A table of band gap, volume per atom and density for crystals that contain strontium

The values in the following table, the band gap, volume per atom and density of 7 crystals that contain strontium, were obtained from r2SCAN+rVV10 calculations in VASP 6.6.1. The mean atomic mass listed here follows from the formula and is not an outcome of the calculations.

| crystal | structure | band gap (eV) | mean atomic mass (u) | volume per atom (Å³) | density (g/cm³) |
|---|---|---|---|---|---|
| SrHCl | P4/nmm | 4.3 | 41.36 | 19.294 | 3.560 |
| SrF2 | fluorite | 7.5 | 41.87 | 16.035 | 4.336 |
| Sr2HfTiO6 | P4/mmm | 2.9 | 49.76 | 12.828 | 6.441 |
| SrSnO3 | cubic perovskite | 2.2 | 50.87 | 13.322 | 6.340 |
| Sr2HfRuO6 | P4/mmm | 0.0 | 55.08 | 12.912 | 7.083 |
| Sr2HfTaO6 | P4/mmm | 0.0 | 63.07 | 13.410 | 7.809 |
| SrPd2 | cubic Laves | 0.0 | 100.15 | 20.012 | 8.310 |

Although the mean atomic mass of SrHCl (41.36 u) is close to that of SrF2 (41.87 u), their band gaps differ clearly: 4.3 eV against 7.5 eV. Crystals with a higher mean atomic mass tend to have a smaller band gap. SrF2 and SrHCl provide a counterexample. The mean atomic mass of SrF2 is higher (41.87 u against 41.36 u), but the band gap of SrF2 is larger (7.5 eV against 4.3 eV). The 4 crystals that contain oxygen have a mean band gap of 1.3 eV, against 3.9 eV for the others.